## Results for crystals that contain indium: static permittivity, volume per atom and refractive index

Calculations with r2SCAN+D3(BJ) in the unnamed plane-wave code gave the static permittivity, volume per atom and refractive index of the 6 crystals that contain indium listed here.

| crystal | static relative permittivity | volume per atom (Å³) | long-wavelength refractive index |
|---|---|---|---|
| Ga2InP3 (I-4m2) | 11.8 | 21.699 | 3.08 |
| AlGa4InP6 (R3) | 11.0 | 20.871 | 2.99 |
| ScInN2 (Pmn2_1) | 11.6 | 14.841 | 2.52 |
| InAlN2 (P-4m2) | 10.0 | 12.668 | 2.37 |
| InAlN2 (P3m1) | 10.0 | 12.802 | 2.36 |
| Al2GaInN4 (P-42m) | 9.4 | 11.716 | 2.27 |

A higher refractive index generally went together with a larger volume per atom. InAlN2 (P-4m2) was an exception when compared with InAlN2 (P3m1). Its refractive index was higher, 2.37 against 2.36, and yet its volume per atom was smaller, 12.668 Å³ against 12.802 Å³.